## Table: effective electron mass, band gap, lattice parameter c and minimum optical phonon frequency for crystals of space group P2/c that contain oxygen

Here are the calculated effective electron mass, band gap, lattice parameter c and minimum optical phonon frequency for 7 crystals of space group P2/c that contain oxygen, obtained with r2SCAN in the unnamed code.

```
crystal,electron mass (mₑ),band gap (eV),c (Å),min. optical phonon at Γ (cm⁻¹)
ZrHfO4,0.647,4.7,6.02,113
ZrTiO4,0.763,3.2,5.77,112
LaTaO4,1.620,4.4,5.48,102
NbBiO4,1.303,2.5,5.38,57
YTaO4,1.705,4.6,5.31,120
NbTlO4,0.882,2.6,5.22,84
MgWO4,2.246,3.8,4.92,98
```

Crystals with a larger effective electron mass mostly have a smaller lattice parameter c, though not without exceptions. LaTaO4 and NbTlO4 go against this. The effective electron mass of LaTaO4 is larger (1.620 mₑ against 0.882 mₑ), but its lattice parameter c is larger (5.48 Å against 5.22 Å). ZrHfO4 has the largest lattice parameter c in the table (6.02 Å). The smallest lattice parameter c belongs to MgWO4 (4.92 Å).